I calculated the substitution energy, change in volume per atom and distance to the site's neighbours of 11 point defects in crystals that contain magnesium with r2SCAN, using the unnamed plane-wave code, and put the results in the table below.

| crystal | crystal structure | defect | substitution energy (eV) | change in volume (%) | mean distance to neighbours (Å) |
|---|---|---|---|---|---|
| MgCd2Hg2Te5 | I-4m2 | Se-doped, cell of 30 atoms | −0.054 | −1.18 | 2.710 |
| Mg6GaSb | Pmm2 | Sn-doped, cell of 32 atoms | 0.092 | −0.23 | 3.133 |
| Mg2AgPd | P4/mmm | Li-doped, cell of 32 atoms | 0.120 | 0.22 | 3.030 |
| LaMgGa | P-62m | Li-doped, cell of 27 atoms | 0.167 | −0.57 | 3.273 |
| Mg4Pd3 | R-3 | Li-doped, cell of 28 atoms | 1.133 | 1.14 | 2.992 |
| Mg3Pb4Se4S3 | R3m | As-doped, cell of 42 atoms | 1.941 | −0.36 | 2.861 |
| MgPt5P | P4/mmm | Se-doped, cell of 28 atoms | 2.079 | 1.49 | 2.512 |
| MgZnSe2 | R3m | Ag-doped, cell of 28 atoms | 2.295 | 1.12 | 2.633 |
| MgCu3Se2S2 | P3m1 | Bi-doped, cell of 32 atoms | 2.620 | 2.17 | 2.641 |
| MgO2 | Pa-3 | Se-doped, cell of 48 atoms | 3.356 | 3.91 | 1.811 |
| Mg2Zn5O7 | R3m | Ag-doped, cell of 42 atoms | 4.150 | 1.38 | 2.214 |

The substitution energy ranges from −0.054 eV for Se-doped MgCd2Hg2Te5 up to 4.150 eV for Ag-doped Mg2Zn5O7. Crystals with a larger change in volume per atom mostly have a higher substitution energy as well, though not in every case. It doesn't hold for every pair. For Sn-doped Mg6GaSb I get a change in volume per atom of −0.23 % and a substitution energy of 0.092 eV, for Li-doped LaMgGa a change in volume per atom of −0.57 % and a substitution energy of 0.167 eV, so Sn-doped Mg6GaSb has the larger change in volume per atom but its substitution energy is lower. Another exception is Li-doped Mg2AgPd: its change in volume per atom is larger than that of As-doped Mg3Pb4Se4S3 (0.22 % against −0.36 %), yet its substitution energy is lower (0.120 eV against 1.941 eV).

Each defect is neutral, and its energy assumes atoms are exchanged with the pure elements.